### Calculated surface energy, band gap, electron affinity and ionisation energy for films with (11-20) faces that contain sulfur

The surface energy, band gap, electron affinity and ionisation energy in the following table were computed in VASP with HSE06, for 9 films with (11-20) faces that contain sulfur.

| crystal | crystal structure | film | surface energy (J/m²) | band gap (eV) | electron affinity (eV) | ionisation energy (eV) |
|---|---|---|---|---|---|---|
| Ga4CdSb4S(11-20) | R3m | 8.6 Å | 0.477 | 1.471 | 3.657 | 5.13 |
| ScInS2(11-20) | P6_3/mmc | 9.2 Å | 0.575 | 1.803 | 2.671 | 4.47 |
| In2S3(11-20) | R-3c | 6.6 Å | 0.416 | 1.881 | 4.946 | 6.83 |
| CaCu2S2(11-20) | P-3m1 | 15.4 Å | 0.605 | 2.291 | 2.354 | 4.65 |
| Zn2Cd3Te3S2(11-20) | R3m | 8.5 Å | 0.150 | 2.362 | 3.593 | 5.95 |
| ZnHgS2(11-20) | R3m | 5.9 Å | 0.305 | 2.509 | 3.919 | 6.43 |
| ZnAlPS(11-20) | R3m | 9.6 Å | 0.725 | 2.591 | 3.756 | 6.35 |
| Zn3HgS4(11-20) | P3m1 | 9.6 Å | 0.307 | 2.679 | 3.792 | 6.47 |
| MgS(11-20) | wurtzite | 6.0 Å | 0.610 | 4.284 | 2.577 | 6.86 |

The smallest band gap belongs to Ga4CdSb4S(11-20), at 1.471 eV. The largest belongs to MgS(11-20), at 4.284 eV. Crystals with a higher ionisation energy mostly have a larger band gap as well. This does not hold for In2S3(11-20) and ZnAlPS(11-20). Although In2S3(11-20) has a higher ionisation energy, 6.83 eV against 6.35 eV, its band gap of 1.881 eV is smaller than the 2.591 eV of ZnAlPS(11-20).